**Calculated mean nearest-neighbour distance, elastic constant C11 and elastic constant C13 of crystals of space group P4/mmm**

We look at 7 crystals of space group P4/mmm. The table gives their mean nearest-neighbour distance, elastic constant C11 and elastic constant C13. The values were calculated in UPET with PET-OMat-S. The mean atomic mass needs no calculation of the crystal. The formula is enough.

| crystal | mean nearest-neighbour distance (Å) | mean atomic mass (u) | C11 (GPa) | C13 (GPa) |
|---|---|---|---|---|
| Ta6PdPt | 2.8284 | 173.40 | 283.29 | 172.45 |
| NiW | 2.6552 | 121.27 | 414.06 | 185.58 |
| BaTi2Sb2S | 2.7098 | 84.77 | 147.95 | 31.98 |
| Fe4Ni3Pt | 2.5282 | 74.32 | 214.32 | 138.98 |
| CsRbCa2Cl6 | 2.9439 | 51.12 | 51.82 | 9.88 |
| VAl | 2.6661 | 38.96 | 296.81 | 99.02 |
| TiNbAl6 | 2.7207 | 37.83 | 198.76 | 51.99 |

- NiW has the highest elastic constant C11 in the table, 414.06 GPa. The lowest elastic constant C11 belongs to CsRbCa2Cl6, with 51.82 GPa.
- Crystals with a higher elastic constant C11 mostly have a higher elastic constant C13 as well.
- The trend has exceptions. One is VAl. Its elastic constant C11 is 296.81 GPa, above the 283.29 GPa of Ta6PdPt. But its elastic constant C13, 99.02 GPa, is lower than the 172.45 GPa of Ta6PdPt.